**Crystals of two elements: densities**

Here we look at 11 crystals of two elements. Their densities were calculated with PBE+D3(BJ), using VASP, and are collected in the table. Unlike the other columns, the mean atomic mass comes straight from the formula and not from the calculations.

| crystal | structure | density (g/cm³) | mean atomic mass (u) |
|---|---|---|---|
| Bi2Br3 | P-3m1 | 6.89 | 132 |
| TiRh3 | Cu3Au type | 10.73 | 89 |
| IrO2 | rutile | 11.49 | 75 |
| ScAs | rock salt | 5.02 | 60 |
| BaF2 | fluorite | 4.79 | 58 |
| LiSe2 | fluorite | 4.88 | 55 |
| ZrO | P4/nmm | 5.67 | 54 |
| Ti3Al | P6_3/mmc | 4.45 | 43 |
| FeSi2 | P4/mmm | 5.11 | 37 |
| Al2O3 | Pmm2 | 3.53 | 20 |
| Si3N4 | Fd-3m | 4.03 | 20 |

As a rule, the mean atomic mass and the density rise together here, although the rule need not hold for every pair. A case that runs against it is BaF2, whose mean atomic mass of 58 u exceeds the 37 u of FeSi2, while its density of 4.79 g/cm³ is lower than the value for FeSi2, 5.11 g/cm³. The lower density of BaF2 comes from its volume per atom of 20.2 Å³, against 12.1 Å³ for FeSi2. This holds even though its atoms are heavier on average. Looking down the density column, the largest value belongs to IrO2 (11.49 g/cm³) and the smallest to Al2O3 (3.53 g/cm³).